### Computed minimum direct gaps of selected crystals of three elements

The calculations used HSE06@PBE as implemented in GPAW. They were carried out for 8 crystals of three elements. The table gives the resulting minimum direct gaps. The calculations used structures relaxed earlier with PBEsol. The mean atomic mass is not a result of the calculations. It follows from the formula.

| crystal | structure | minimum direct gap (eV) | mean atomic mass (u) |
|---|---|---|---|
| AlGa5Sb6 | P31m | 0.71 | 92 |
| Sr3BiN | Pm-3m | 1.13 | 97 |
| Zn2SeS | R3m | 2.60 | 60 |
| Ca4Te3Se | P-4m2 | 3.27 | 78 |
| LaAlH6 | R-3m | 4.23 | 21 |
| SnC3O8 | C2 | 4.84 | 24 |
| Zn3CdF8 | C2/m | 5.62 | 38 |
| NaReO4 | I4_1/amd | 5.63 | 46 |

The minimum direct gap ranges from 0.71 eV for AlGa5Sb6 to 5.63 eV for NaReO4. Crystals with a larger minimum direct gap mostly have a lower mean atomic mass. An exception appears with NaReO4 and LaAlH6. With 5.63 eV, NaReO4 has the larger minimum direct gap, while LaAlH6 has 4.23 eV. The mean atomic mass of NaReO4, 46 u, is higher than the 21 u of LaAlH6.